Crystals that contain titanium compared by bulk modulus, maximum zone-centre phonon frequency without LO shift and minimum optical phonon frequency

The table below lists the bulk modulus, maximum zone-centre phonon frequency without LO shift and minimum optical phonon frequency of 15 crystals that contain titanium, calculated with PET-OMAD-S in UPET.

| crystal | bulk modulus (GPa) | max. phonon at Γ, no LO shift (cm⁻¹) | min. optical phonon at Γ (cm⁻¹) |
|---|---|---|---|
| Ti3Nb2N5 (R-3m) | 283.3 | 625.9 | 113.77 |
| HfTiVN3 (P3m1) | 260.9 | 600.9 | 129.78 |
| TiPtMo6 (Pm-3) | 244.3 | 274.5 | 102.01 |
| TiRuW2O8 (Pm) | 233.0 | 758.2 | 95.25 |
| Ti3Mo3P4C2 (P-3m1) | 206.8 | 567.0 | 83.04 |
| TiTaC (Imma) | 178.5 | 739.5 | 131.46 |
| TiV2Si6 (C222) | 161.4 | 414.8 | 138.47 |
| TiPd2PtGe2 (P2/m) | 160.9 | 249.9 | 36.57 |
| HfTi2TaSi4 (Pm) | 157.6 | 447.2 | 118.91 |
| TiAlMo2 (P4/mmm) | 155.2 | 361.8 | 152.18 |
| TiNbAlC (P-6m2) | 146.1 | 659.1 | 84.60 |
| TiVW2S8 (Cmm2) | 116.8 | 472.1 | 64.14 |
| Ti3NbAl4 (P4/mmm) | 113.1 | 318.7 | 162.44 |
| Ti2NbAl5 (Pmm2) | 112.9 | 351.3 | 159.69 |
| Rb4TiSe4 (P-43m) | 15.2 | 326.4 | 32.24 |

The minimum optical phonon frequency ranges from 32.24 cm⁻¹ for Rb4TiSe4 up to 162.44 cm⁻¹ for Ti3NbAl4. Comparing the minimum optical phonon frequency with the maximum zone-centre phonon frequency without LO shift, we find no clear pattern connecting the two for these crystals. Splitting the table into the 4 crystals that contain aluminium and those that do not, we find mean values of the minimum optical phonon frequency of 139.73 cm⁻¹ and 95.06 cm⁻¹ respectively.